Below are calculated values for 9 crystals of space group P4/mmm. The table gives the formation energy, maximum atomic spin moment and Fermi velocity, computed with PBE in SIESTA.

```
crystal  formation energy (eV/atom)  max. spin moment of an atom (μB)  mean Fermi velocity (×10⁵ m/s)
Co2NiIr                        0.07                              1.57                             2.5
MnFeNi2                       -0.04                              3.38                             3.6
Co2Cu                          0.85                              1.75                             2.3
Zn2CoAu                       -0.10                              0.27                             4.5
AlFe2Co                       -0.22                              2.50                             2.4
FeCu3                          0.08                              2.65                             4.5
FeNi2Mo                       -0.01                              2.69                             3.4
MnFePd2                       -0.12                              3.93                             3.1
InFe2Co                        0.20                              2.62                             2.5
```

The largest maximum atomic spin moment belongs to MnFePd2, at 3.93 μB. The smallest belongs to Zn2CoAu, at 0.27 μB. No clear link between the Fermi velocity and the maximum atomic spin moment appears in these results. The 6 crystals that contain iron have a mean maximum atomic spin moment of 2.96 μB. The others have a mean of 1.20 μB.